The table lists Poisson's ratio, elastic constant C44 and shear modulus for 10 crystals that contain magnesium, calculated with PBEsol in SIESTA. Mean atomic mass: obtained from the formula, not computed.

| crystal | structure | Poisson's ratio | mean atomic mass (u) | C44 (GPa) | shear modulus (GPa) |
|---|---|---|---|---|---|
| NaMg2AlSe4 | I-42m | 0.37 | 52 | 20.6 | 11 |
| MgHgTeSe | R3m | 0.37 | 108 | 10.0 | 13 |
| CaMg2Bi2 | P-3m1 | 0.24 | 101 | 27.1 | 25 |
| MgCd2SeS2 | P3m1 | 0.37 | 65 | 13.1 | 16 |
| MgS | zinc blende | 0.35 | 28 | 28.3 | 20 |
| LaMg2Ag | Heusler | 0.33 | 74 | 20.4 | 19 |
| Mg2CdAu | Heusler | 0.33 | 89 | 55.9 | 28 |
| NaMg2AlTe4 | I-42m | 0.38 | 76 | 13.4 | 8 |
| MgSnS2 | P4/mmm | 0.26 | 52 | 25.9 | 37 |
| Li2MgBi | P4/mmm | 0.17 | 62 | 25.1 | 29 |

Across the table, the Poisson's ratio ranges from 0.17 for Li2MgBi to 0.38 for NaMg2AlTe4. Where the Poisson's ratio is higher, the shear modulus is mostly lower.

An exception is MgS: its Poisson's ratio is higher than that of LaMg2Ag (0.35 against 0.33), but its shear modulus is higher (20 GPa against 19 GPa). Averaged over the 3 crystals that contain selenium, the Poisson's ratio is 0.37. Over the others it is 0.29.